Results for crystals that contain cadmium: formation energy, volume per atom and density

Listed below are the formation energy, volume per atom and density of 16 crystals that contain cadmium, as calculated with PBEsol using VASP 6.6.1. The column for the mean atomic mass contains no calculated results, since this quantity is determined by the formula.

```
crystal        structure  formation energy (eV/atom)  volume per atom (Å³)  mean atomic mass (u)  density (g/cm³)
ZnCd2O3             C2/m                      -1.141                 11.96                    56            7.826
Cd2GePbO6             R3                      -1.229                 12.15                    60            8.209
MgZn2Cd2HgO6          Cm                      -1.300                 14.05                    56            6.661
MgCd7O8               Cm                      -1.227                 15.68                    59            6.217
Al4CdCo             Pmma                      -0.188                 16.15                    47            4.787
CdSe2C2               Pc                       0.861                 16.96                    59            5.764
CdZnS2            P4/mmm                      -0.484                 17.98                    60            5.585
Cd2Ge3              C2/m                       0.218                 20.31                    89            7.238
CdCu4HgSi2Se8         Pm                      -0.321                 22.06                    78            5.904
Zn6Cd6Te2SeS9       P31m                      -0.612                 23.65                    70            4.943
Zn3Cd2HgSe6         P3m1                      -0.519                 25.38                    91            5.972
Cd2Pb6Se5S3           Pm                      -0.515                 25.80                   122            7.881
CsRbCd8As6          P2/m                      -0.209                 26.98                    98            6.028
InCdAgSe3             Cm                      -0.419                 27.67                    95            5.721
CdSe              P6_3mc                      -0.559                 28.31                    96            5.614
CdHg5Sb4           P-42m                       0.204                 30.76                   160            8.652
```

In general, a larger volume per atom is accompanied by a higher mean atomic mass. This trend is not followed by Al4CdCo and Cd2GePbO6. For Al4CdCo, the volume per atom is 16.15 Å³ and the mean atomic mass is 47 u, while for Cd2GePbO6 they are 12.15 Å³ and 60 u. Thus the volume per atom of Al4CdCo is larger, but its mean atomic mass is lower.

A further exception is found for Zn6Cd6Te2SeS9 and Cd2Ge3: Zn6Cd6Te2SeS9 has the larger volume per atom of the two (23.65 Å³ against 20.31 Å³), yet its mean atomic mass (70 u) is lower than that of Cd2Ge3 (89 u). With 30.76 Å³, CdHg5Sb4 has the largest volume per atom of all crystals in the table, whereas the volume per atom of ZnCd2O3 is smallest, at 11.96 Å³.